**Results for crystals of three elements: densities of states near the Fermi level**

For 20 crystals of three elements we calculated densities of states near the Fermi level with TPSS, using VASP, and collected the results in the table. The crystal structures had been relaxed with PBE before these calculations. The mean atomic mass is fixed by the chemical formula rather than computed.

```
crystal           mean atomic mass (u)  DOS within 0.2 eV of the Fermi level (states/eV per atom)
CoIr2Ru (C2/m)                   136.1                                                       1.12
NbSiC2 (P6_3mc)                   36.3                                                       0.40
BaSiGe (R3m)                      79.3                                                       0.28
TaWSi4 (C2/m)                     79.5                                                       0.24
Sc2CO (P-6m2)                     29.5                                                       0.06
VMoAs2 (P-6m2)                    74.2                                                       1.00
HfBrCl (P4/nmm)                   97.9                                                       1.22
ZrNbO4 (P-4m2)                    41.4                                                       0.65
In3Ni3Sb2 (Pmm2)                  95.5                                                       0.62
Ag6TeC (P-6m2)                    98.4                                                       0.27
ZrBrCl (P4/nmm)                   68.9                                                       1.58
Pt3IrSi4 (Pm)                    111.2                                                       0.24
LiTiO2 (R3m)                      21.7                                                       0.40
Zr4Si3Ge (P2/m)                   65.2                                                       0.42
InPt6Bi (P4/mmm)                 186.8                                                       0.44
NiBiO3 (P4mm)                     63.1                                                       0.33
TiAlN2 (P-4m2)                    25.7                                                       0.56
TaNb3C4 (Cmmm)                    63.5                                                       0.34
TiNbSi4 (Amm2)                    42.2                                                       0.43
BaCuO2 (Cmcm)                     58.2                                                       0.18
```

For these crystals, the mean atomic mass and the density of states near the Fermi level show no evident connection. The highest density of states near the Fermi level in the table belongs to ZrBrCl, at 1.58 states/eV per atom. At the other end is Sc2CO, with 0.06 states/eV per atom. With a mean atomic mass of 97.9 u for HfBrCl and 98.4 u for Ag6TeC, the two are close in mean atomic mass. Their densities of states near the Fermi level, 1.22 states/eV per atom and 0.27 states/eV per atom, are clearly apart. Of the crystals in the table, 3 contain zirconium. Their mean density of states near the Fermi level is 0.88 states/eV per atom, and that of the others is 0.48 states/eV per atom.